## Table of density and elastic constant C33 for crystals of three elements

MACE 0.3.16 was used with MACE-MPA-0 to calculate the density and elastic constant C33 of 19 crystals of three elements. The table gives the results.

| crystal | density (g/cm³) | C33 (GPa) |
|---|---|---|
| Na4MgAu (I422) | 3.0 | 39 |
| SrSi2Pb2 (P-3m1) | 6.5 | 50 |
| CdHg2Se3 (P3m1) | 6.7 | 65 |
| ZnPb3Se4 (R-3m) | 7.7 | 78 |
| Li3LaMn2 (P6/mmm) | 3.9 | 93 |
| CaZnO2 (P3m1) | 3.8 | 108 |
| Al3CuAg (P3m1) | 5.1 | 119 |
| ZnCdO2 (P-4m2) | 6.0 | 128 |
| NiMo6Se8 (R-3) | 6.9 | 144 |
| VGaP (P-62m) | 5.9 | 157 |
| Al6CoAg (P-6m2) | 4.3 | 159 |
| GdScO3 (P-3m1) | 6.5 | 168 |
| LiNbO3 (R3c) | 4.4 | 187 |
| Hf2NiRu (P4/mmm) | 12.9 | 189 |
| Cr3Fe3Sn2 (P-6m2) | 8.3 | 191 |
| ScIn3O6 (R32) | 6.2 | 214 |
| LaAsO4 (I4_1/amd) | 5.0 | 264 |
| CrMoN2 (R-3m) | 7.6 | 266 |
| Y2NiO4 (I4/mmm) | 5.9 | 372 |

The elastic constant C33 is highest for Y2NiO4 and lowest for Na4MgAu. The values are 372 GPa and 39 GPa. The table shows no clear relation between the density and the elastic constant C33. The density is almost equal for ZnPb3Se4 (7.7 g/cm³) and CrMoN2 (7.6 g/cm³). The elastic constant C33 is not: 78 GPa for ZnPb3Se4, 266 GPa for CrMoN2. The mean elastic constant C33 is 235 GPa for the 3 crystals that contain nickel. It is 143 GPa for the remaining ones.